Calculations with LDA, performed in VASP 6.6.1, provide the band gap and formation energy of the 10 crystals of space group R3 that contain germanium gathered in the following table.

```
crystal	band gap (eV)	formation energy (eV/atom)
Mg2SiGeO6	4.937	-2.871
CoGeBi2O6	0.000	-1.529
Zn4CdGeO6	1.963	-1.576
Ti4Si3Ge	0.000	-0.577
Ru4Si3Ge	0.175	-0.581
Ni4Si3Ge	0.000	-0.423
Co4Si3Ge	0.000	-0.650
MgZnGe2O6	3.183	-2.264
ZnCuGe2O6	0.000	-1.710
Ir4Si3Ge	0.000	-0.516
```

Crystals with a higher formation energy tend to have a smaller band gap. An example of an exception is provided by Ru4Si3Ge and ZnCuGe2O6. The formation energy is higher for Ru4Si3Ge (-0.581 eV/atom) than for ZnCuGe2O6 (-1.710 eV/atom), but the band gap is larger for Ru4Si3Ge, at 0.175 eV against 0.000 eV. If we separate the 5 crystals that contain oxygen from the rest, their mean formation energy is -1.990 eV/atom, against -0.549 eV/atom for the others.

The band gaps given by LDA are usually somewhat smaller than the measured ones.